The table below lists the maximum gap near the Fermi level and substitution energy of 11 point defects in crystals that contain cadmium, all calculated with PBE in CP2K.

| crystal | crystal structure | defect | max. gap near the Fermi level (eV) | substitution energy (eV) |
|---|---|---|---|---|
| CdTe | Imm2 | Sb-doped, +1% biaxial strain in the (110) plane, cell of 32 atoms | 0.497 | 1.51 |
| Cd4Te3Se | P3m1 | S-doped, cell of 32 atoms | 0.256 | -0.08 |
| Zn2CdO3 | P3m1 | Li-doped, cell of 36 atoms | 0.242 | 0.60 |
| Lu2CdS4 | spinel | Bi-doped, cell of 28 atoms | 1.391 | 2.08 |
| Cd2TeSe | R3m | I-doped, cell of 28 atoms | 0.210 | 0.59 |
| Cd2SeS | P3m1 | As-doped, cell of 36 atoms | 0.579 | 2.13 |
| ZnCd3SeS3 | Pmm2 | P-doped, cell of 32 atoms | 0.878 | 2.21 |
| MgZn3CdO5 | R3m | Ga-doped, cell of 40 atoms | 0.404 | -1.72 |
| ZnCdTeSe | R3m | Cl-doped, cell of 28 atoms | 0.526 | 0.56 |
| AlInCdO4 | R3m | Si-doped, cell of 28 atoms | 0.772 | 1.40 |
| Mg2Zn3CdO6 | P3m1 | F-doped, cell of 36 atoms | 0.254 | -0.36 |

In general, the maximum gap near the Fermi level is larger where the substitution energy is higher, with some exceptions. The comparison of I-doped Cd2TeSe with Ga-doped MgZn3CdO5 runs against this pattern. Although I-doped Cd2TeSe has a higher substitution energy (0.59 eV versus -1.72 eV), its maximum gap near the Fermi level of 0.210 eV is smaller than that of Ga-doped MgZn3CdO5 (0.404 eV). Averaged over the 3 crystals that contain sulfur, the substitution energy is 2.14 eV. For the remaining crystals the mean is 0.31 eV.